**On the formation energy and mean nearest-neighbour distance of crystals that contain lead**

The formation energy and mean nearest-neighbour distance of 16 crystals that contain lead were calculated with LDA by means of the unnamed code. The values are reported in the table below. The column of mean atomic masses is derived from the formulae and does not depend on the calculations.

| crystal | structure | mean atomic mass (u) | formation energy (eV/atom) | mean nearest-neighbour distance (Å) |
|---|---|---|---|---|
| Cs2Pb2I2BrCl3 | Pmmm | 112.03 | -1.4897 | 3.0802 |
| SnPb3Se4 | Pm-3m | 132.02 | -0.5044 | 3.0047 |
| AuPb2 | I4/mcm | 203.79 | -0.0886 | 2.9800 |
| SnPbSeS | C2 | 109.24 | -0.5186 | 2.8310 |
| Sn2Pb2SeS3 | Fmm2 | 103.37 | -0.5443 | 2.8281 |
| Al7Pb | R-3m | 49.51 | 0.1268 | 2.8072 |
| Si2Ge2SnPb3 | Fmm2 | 117.72 | 0.2783 | 2.5326 |
| SiGe4Sn2Pb | Pm | 95.40 | 0.1563 | 2.5227 |
| CaGeSnPb5O2 | Amm2 | 129.94 | -0.6222 | 2.5046 |
| Ti2Sn2Pb3C3 | R3m | 99.08 | 1.0279 | 2.3431 |
| BaPbO3 | Imma | 78.51 | -2.0264 | 2.2458 |
| SnPbO3 | cubic perovskite | 74.78 | -1.6436 | 2.1843 |
| SrSn2PbO6 | P4/mmm | 62.82 | -2.0901 | 2.1766 |
| HfSnPb2O6 | C2/m | 80.76 | -2.2659 | 2.1524 |
| PbTiO3 | cubic perovskite | 60.61 | -2.6165 | 2.1029 |
| BaRu2PbO6 | Imm2 | 64.27 | -1.6807 | 2.0829 |

The mean nearest-neighbour distance and the mean atomic mass are broadly related in the same sense, a larger mean nearest-neighbour distance usually going with a higher mean atomic mass. The tendency does not hold for Al7Pb and HfSnPb2O6. Here Al7Pb has the larger mean nearest-neighbour distance (2.8072 Å, against 2.1524 Å for HfSnPb2O6), but its mean atomic mass, 49.51 u, is lower than the 80.76 u found for HfSnPb2O6.